### Results for crystals of space group P-62m that contain carbon: Young's modulus, bulk modulus and lattice parameter a

We start with 8 crystals of space group P-62m that contain carbon. Their Young's modulus, bulk modulus and lattice parameter a were calculated with PET-OMat-S in UPET, and the table shows the results.

| crystal | Young's modulus (GPa) | bulk modulus (GPa) | a (Å) |
|---|---|---|---|
| Ta4Nb2C3N3 | 463 | 305.0 | 5.20 |
| Ta3NbW2C6 | 427 | 305.6 | 5.20 |
| Ta3Nb2WC6 | 356 | 290.1 | 5.25 |
| TaNbWC3 | 352 | 282.8 | 5.30 |
| TaC | 337 | 260.3 | 5.34 |
| ZrRuC | 332 | 229.3 | 6.37 |
| Ti12Si4BC | 232 | 148.0 | 6.76 |
| Ni6Si2C | 223 | 218.2 | 6.16 |

- As a rule, though not without exceptions, the crystals whose lattice parameter a is larger have a lower bulk modulus.
- ZrRuC and Ni6Si2C are an example that does not fit. Although the lattice parameter a of ZrRuC is larger (6.37 Å, versus 6.16 Å for Ni6Si2C), its bulk modulus is higher (229.3 GPa, versus 218.2 GPa).
- If we separate out the 5 crystals that contain tantalum, their lattice parameter a averages 5.26 Å, against 6.43 Å for the others.

It should be kept in mind that these calculations cannot show whether each crystal can be made. Some exist only on paper.